Calculated minimum direct gaps of crystals that contain gallium

Calculations with G0W0@r2SCAN in VASP yield the minimum direct gaps of the 8 crystals that contain gallium in the table. Before these calculations, the structures were relaxed with HSE06. The mean atomic mass comes from the formula, not from the calculations.

\begin{tabular}{lrrr}
\hline
crystal & structure & mean atomic mass (u) & minimum direct gap (eV) \\
\hline
Li3AlGa2O6 & Cm & 24 & 3.477 \\
GaBN2 & P3m1 & 27 & 5.018 \\
AlGa2As2P & Imm2 & 58 & 2.150 \\
GaAlAs2 & P3m1 & 62 & 1.819 \\
Ga3In2As5 & Imm2 & 81 & 0.867 \\
Ga3Sb2As5 & Imm2 & 83 & 1.818 \\
GaAlSb2 & P3m1 & 85 & 1.043 \\
Ga4CdSb4Se & R3m & 96 & 0.963 \\
\hline
\end{tabular}

Where the mean atomic mass is higher, the minimum direct gap is mostly smaller. The tendency does not hold for GaAlSb2 and Ga3In2As5: the mean atomic mass of GaAlSb2 is higher (85 u against 81 u), but its minimum direct gap, 1.043 eV, is larger than that of Ga3In2As5, 0.867 eV. The 3 crystals that contain antimony have a mean minimum direct gap of 1.275 eV, the others one of 2.666 eV. Of the crystals listed, GaBN2 has the largest minimum direct gap, at 5.018 eV, and Ga3In2As5 the smallest minimum direct gap, at 0.867 eV.